The table below lists the Grüneisen parameter and effective hole mass of 13 crystals that contain iron. All values were calculated with PBEsol in VASP 6.6.1.

```
crystal	Grüneisen parameter at 300 K	hole mass (mₑ)
Nb2Fe2SbAs (P-4m2)	1.627	0.99
FeSeS (Pmn2_1)	1.491	0.74
NbFeSb (half-Heusler)	1.620	0.93
NbFeBi (half-Heusler)	1.762	0.95
NbFeAs (half-Heusler)	1.603	0.90
FeS2 (Pnnm)	1.457	0.76
Nb4Fe4Sb3As (P-43m)	1.630	1.14
FeSe2 (Pnnm)	1.513	0.64
VFeSb (half-Heusler)	1.653	1.06
Nb3VFe4Sb4 (P-43m)	1.643	0.95
Nb4Fe3RuSb4 (P-43m)	1.628	0.94
TaFeSb (half-Heusler)	1.607	0.93
Nb4Fe4SbAs3 (P-43m)	1.620	0.94
```

The Grüneisen parameter and the effective hole mass tend to go together in this table: a larger Grüneisen parameter usually comes with a larger effective hole mass. Compare NbFeBi with Nb4Fe4Sb3As. Although NbFeBi has the larger Grüneisen parameter (1.762 versus 1.630), its effective hole mass of 0.95 mₑ is smaller than the 1.14 mₑ of Nb4Fe4Sb3As.

Compare NbFeSb and Nb4Fe4Sb3As. Their Grüneisen parameters are almost equal, 1.620 and 1.630, while the effective hole mass is 0.93 mₑ for NbFeSb and 1.14 mₑ for Nb4Fe4Sb3As. The series NbFeAs 0.90 mₑ, NbFeSb 0.93 mₑ, NbFeBi 0.95 mₑ replaces one element by the next one down its group each time. The effective hole mass goes up at each step. If we separate out the 8 crystals that contain antimony, their mean effective hole mass comes to 0.98 mₑ, against 0.80 mₑ for the rest.